For 7 crystals that contain antimony, the band gap and effective hole mass given here were computed at the PBEsol level using FLEUR. The crystal structures used here had previously been relaxed with r2SCAN.

| crystal | structure | band gap (eV) | hole mass (mₑ) |
|---|---|---|---|
| NaLi2LaSb2 | P-3m1 | 0.311 | 0.33 |
| Al2Ga2SbAs3 | Cmm2 | 0.383 | 0.12 |
| Na3Sb | P6_3/mmc | 0.405 | 0.18 |
| Li3Sb | P6_3/mmc | 0.451 | 0.43 |
| Al3SbAs2 | P3m1 | 0.659 | 0.22 |
| Li9Sb2As | Immm | 0.746 | 0.30 |
| RbLi2Sb | Heusler | 1.157 | 0.22 |

The band gaps range from 0.311 eV for NaLi2LaSb2 to 1.157 eV for RbLi2Sb. The effective hole masses and band gaps listed here do not follow each other in any evident way.